**Change in volume per atom and distance to the site's neighbours of point defects in crystals that contain nitrogen**

The table below lists the change in volume per atom and distance to the site's neighbours of 11 point defects in crystals that contain nitrogen. All values were calculated with PBEsol in Quantum ESPRESSO.

```
crystal,crystal structure,defect,change in volume (%),mean distance to neighbours (Å)
Al2PN,R3m,7.14% Si,-1.1,1.808
Si3N4,I-43d,"C-doped, cell of 28 atoms",1.2,1.823
MnN,zinc blende,"Co-doped, cell of 32 atoms",0.0,1.861
YGaN2,P-4m2,"Sc-doped, cell of 32 atoms",-1.5,2.080
Ti4AlN3,P6_3/mmc,16.7% O,0.6,2.183
ZrTi2N3,P-3m1,11.1% Nb,-0.5,2.229
Ti2CN,R-3m,"F-doped, cell of 28 atoms",1.5,2.277
HfTi3N4,R-3m,"Bi-doped, cell of 32 atoms",2.8,2.342
YSc2N3,Immm,16.7% C,1.7,2.348
HfN,rock salt,"Se-doped, cell of 32 atoms",4.4,2.493
Ca2AuN,Cmcm,"C-doped, cell of 32 atoms",1.1,2.514
```

A larger distance to the site's neighbours mostly goes with a larger change in volume per atom in this table, but not in every case. An exception to this tendency is formed by ZrTi2N3 with 11.1% Nb and C-doped Si3N4. The distance to the site's neighbours of ZrTi2N3 with 11.1% Nb is larger (2.229 Å against 1.823 Å), yet its change in volume per atom (−0.5 %) is smaller than that of C-doped Si3N4 (1.2 %). A further exception is found for C-doped Ca2AuN and Bi-doped HfTi3N4. The larger distance to the site's neighbours is held by C-doped Ca2AuN (2.514 Å against 2.342 Å), yet its change in volume per atom is smaller: 1.1 % compared with 2.8 % for Bi-doped HfTi3N4. The smallest distance to the site's neighbours in this set, 1.808 Å, belongs to Al2PN with 7.14% Si, and the largest distance to the site's neighbours, 2.514 Å, belongs to C-doped Ca2AuN.